The density of states near the Fermi level and defect formation energy below are computed values. We got them with PBEsol in the unnamed plane-wave code, for 19 silicon vacancies.

```
crystal       crystal structure                                                                                defect  DOS within 0.4 eV of the Fermi level (states/eV per atom)  defect formation energy (eV)
Si5Ge5Pb2                  P3m1                                            Si vacancy (site 5 of 5), cell of 35 atoms                                                       0.20                          −0.6
ThSi2                  I4_1/amd                                                          Si vacancy, cell of 29 atoms                                                       0.67                          −0.5
NiSi2                    I4/mcm                 Si vacancy, +0.8% biaxial strain in the (001) plane, cell of 23 atoms                                                       0.33                           0.6
Ti3Pd3Pt2Si8                 Pm                      Si vacancy (next to 3 Pd, 2 Pt, 5 Si and 3 Ti), cell of 31 atoms                                                       0.50                           0.9
SrAuSi3                    I4mm  Si vacancy (5-fold site), +0.75% biaxial strain in the (001) plane, cell of 24 atoms                                                       0.30                           1.6
Ni2Pt2Si3Ge                  Pm                            Si vacancy (next to 4 Ni, 2 Pt and 2 Si), cell of 31 atoms                                                       0.27                           1.8
Ni3RuSi8                  Pm-3m                                                          Si vacancy, cell of 23 atoms                                                       0.34                           2.0
Si2Ge3Sn                   P3m1                                            Si vacancy (site 2 of 2), cell of 23 atoms                                                       0.24                           2.1
Si7C                         Cm  Si vacancy (site 6 of 7), −0.75% biaxial strain in the (001) plane, cell of 31 atoms                                                       0.22                           2.4
Ni2Si3                 P6_3/mmc                                            Si vacancy (6-fold site), cell of 39 atoms                                                       0.34                           2.7
Pt8Si3Ge                   P2/m                                            Si vacancy (site 1 of 2), cell of 23 atoms                                                       0.32                           3.0
Pd6Si2Ge                     P3                                            Si vacancy (site 1 of 2), cell of 26 atoms                                                       0.35                           3.1
ZrSi                       Pnma                                                          Si vacancy, cell of 31 atoms                                                       0.45                           3.2
Nb2Si3C5                   Imm2                                            Si vacancy (site 1 of 2), cell of 29 atoms                                                       0.29                           3.3
Zr2WSi2                  P4/mbm                                                          Si vacancy, cell of 29 atoms                                                       0.46                           3.7
Ti2NbSi2                 P4/mbm                                                          Si vacancy, cell of 29 atoms                                                       0.64                           3.7
WSiC2                    P6_3mc                                                          Si vacancy, cell of 31 atoms                                                       0.36                           4.3
TiMoSi2C4                  P3m1                                            Si vacancy (site 2 of 2), cell of 31 atoms                                                       0.26                           4.4
MoSiC2                     P3m1                                            Si vacancy (site 2 of 2), cell of 31 atoms                                                       0.43                           6.5
```

Sort by the defect formation energy and look at the density of states near the Fermi level. It jumps around. No clear relation. Which crystal has the highest density of states near the Fermi level? That's the Si vacancy in ThSi2, at 0.67 states/eV per atom. The lowest belongs to the Si vacancy in Si5Ge5Pb2, at 0.20 states/eV per atom. Mean density of states near the Fermi level: 0.28 states/eV per atom for the 5 crystals that contain germanium, 0.40 states/eV per atom for the others. We treat neutral defects only. Atoms are exchanged with the pure elements when we compute the energies.